# Minimum direct gaps across a set of crystals of space group P6_3mc

The table summarizes HSE03 results from VASP 6.6.1 for the minimum direct gaps of 9 crystals of space group P6_3mc. The structures used here come from a prior relaxation with PBEsol. The mean atomic mass is included for reference. It follows from the formula and is not an outcome of the calculations.

```json
[
  {"crystal": "TiSnO4", "minimum direct gap (eV)": 5.43, "mean atomic mass (u)": 38},
  {"crystal": "TiCO4", "minimum direct gap (eV)": 4.92, "mean atomic mass (u)": 21},
  {"crystal": "SiC", "minimum direct gap (eV)": 4.18, "mean atomic mass (u)": 20},
  {"crystal": "LiCoO2", "minimum direct gap (eV)": 3.95, "mean atomic mass (u)": 24},
  {"crystal": "ZnS", "minimum direct gap (eV)": 3.29, "mean atomic mass (u)": 49},
  {"crystal": "LiBeSb", "minimum direct gap (eV)": 1.60, "mean atomic mass (u)": 46},
  {"crystal": "SnC", "minimum direct gap (eV)": 1.59, "mean atomic mass (u)": 65},
  {"crystal": "Ga2InN3", "minimum direct gap (eV)": 1.52, "mean atomic mass (u)": 49},
  {"crystal": "Ga2InAs3", "minimum direct gap (eV)": 0.52, "mean atomic mass (u)": 80}
]
```

Among these crystals, TiSnO4 has the largest minimum direct gap at 5.43 eV, while Ga2InAs3 has the smallest at 0.52 eV. In this set the mean atomic mass and the minimum direct gap pull in opposite directions: where the mean atomic mass is higher, the minimum direct gap is mostly smaller. TiSnO4 does not fit this tendency: its mean atomic mass is higher than that of SiC (38 u against 20 u), yet its minimum direct gap is larger (5.43 eV against 4.18 eV). The mean minimum direct gap is 4.77 eV among the 3 crystals that contain oxygen and 2.12 eV among the rest.